# Calculated density of states near the Fermi level and substitution energy for point defects in crystals that contain cobalt

The table below lists the density of states near the Fermi level and substitution energy of 13 point defects in crystals that contain cobalt, all calculated with r2SCAN+rVV10 in the unnamed plane-wave code.

```
crystal    crystal structure                      defect  DOS within 0.4 eV of the Fermi level (states/eV per atom)  substitution energy (eV)
Al4CoNi3              P4/mmm  Au-doped, cell of 64 atoms                                                       0.38                       1.0
AlCo2Si2               P-3m1  As-doped, cell of 45 atoms                                                       0.30                       1.0
V3Co                   Pm-3n   W-doped, cell of 32 atoms                                                       0.99                       0.5
Hf4Co7Ge6              Im-3m  Ni-doped, cell of 34 atoms                                                       0.51                       0.1
Ti4Co7Ge6              Im-3m  As-doped, cell of 34 atoms                                                       0.78                      −0.1
Co3CuN                 Pm-3m   C-doped, cell of 40 atoms                                                       0.52                       0.8
TiCo2            cubic Laves  Ir-doped, cell of 24 atoms                                                       1.31                      −0.7
CoPtO2                  R-3m  Zn-doped, cell of 28 atoms                                                       0.26                       0.4
YGa5Co                P4/mmm  Pd-doped, cell of 28 atoms                                                       0.30                      −0.5
TaAlCoRu                P4mm  Au-doped, cell of 32 atoms                                                       0.59                       1.7
CoCuSn4               P4/mmm  Ni-doped, cell of 24 atoms                                                       0.40                      −0.8
CoSn2                 I4/mcm  Pb-doped, cell of 24 atoms                                                       0.49                       0.6
Co                       hcp  Ga-doped, cell of 36 atoms                                                       0.83                      −0.2
```

The highest substitution energy belongs to Au-doped TaAlCoRu (1.7 eV). The lowest substitution energy belongs to Ni-doped CoCuSn4 (−0.8 eV). Knowing the substitution energy of a crystal here tells us little about its density of states near the Fermi level.

The defect energies are for neutral defects, with atoms exchanged with the pure elements.